## The defect formation energy and maximum gap near the Fermi level of point defects in crystals that contain tungsten

Using Quantum ESPRESSO and rev-vdW-DF2, we obtained the defect formation energy and maximum gap near the Fermi level of 13 point defects in crystals that contain tungsten, listed in the table that follows.

| crystal | crystal structure | defect | defect formation energy (eV) | max. gap near the Fermi level (eV) |
|---|---|---|---|---|
| WMoSe4 | P-6m2 | W-on-Mo antisite, cell of 24 atoms | 0.35 | 0.89 |
| W2Mo2Te3Se5 | Cm | Te-on-Se antisite (site 1 of 5), cell of 24 atoms | 0.82 | 0.72 |
| WMoSe3S | P3m1 | S-on-Se antisite (site 3 of 3), cell of 24 atoms | -0.52 | 0.71 |
| WSe2 | P6_3/mmc | Se vacancy, cell of 23 atoms | 2.25 | 0.57 |
| W2Mo2Te5Se3 | P3m1 | W-on-Mo antisite (site 1 of 2), cell of 36 atoms | 0.49 | 0.55 |
| WMo3Te6Se2 | Pmm2 | H interstitial, cell of 25 atoms | 0.47 | 0.51 |
| W2Te3Se | P3m1 | Se vacancy, cell of 23 atoms | 3.63 | 0.41 |
| WMo3S8 | Pmm2 | S vacancy (site 3 of 4), cell of 23 atoms | 3.35 | 0.41 |
| WSeS | P6_3mc | Se vacancy, cell of 23 atoms | 2.87 | 0.41 |
| W2Mo2TeSe7 | Pm | Mo vacancy (next to 5 Se and 1 Te), cell of 23 atoms | 4.79 | 0.36 |
| WTeSe | P-3m1 | Te vacancy, cell of 23 atoms | 2.37 | 0.26 |
| WMo3Te4S4 | Pm | S vacancy (site 1 of 4), cell of 23 atoms | 3.74 | 0.25 |
| WMoTe3Se | P3m1 | W-on-Se antisite, cell of 24 atoms | 5.19 | 0.24 |

Broadly, where the defect formation energy is higher, the maximum gap near the Fermi level is smaller. The Se vacancy in W2Te3Se and the Te vacancy in WTeSe run against this pattern. The Se vacancy in W2Te3Se has the higher defect formation energy (3.63 eV vs. 2.37 eV), and still its maximum gap near the Fermi level, 0.41 eV, is larger than the 0.26 eV found for the Te vacancy in WTeSe.

Splitting the table, we find a mean maximum gap near the Fermi level of 0.41 eV for the 8 crystals that contain tellurium and of 0.60 eV for all others. The maximum gap near the Fermi level ranges from 0.24 eV for the W-on-Se antisite in WMoTe3Se to 0.89 eV for the W-on-Mo antisite in WMoSe4.

The energies below are for neutral defects, where atoms are exchanged with the pure elements.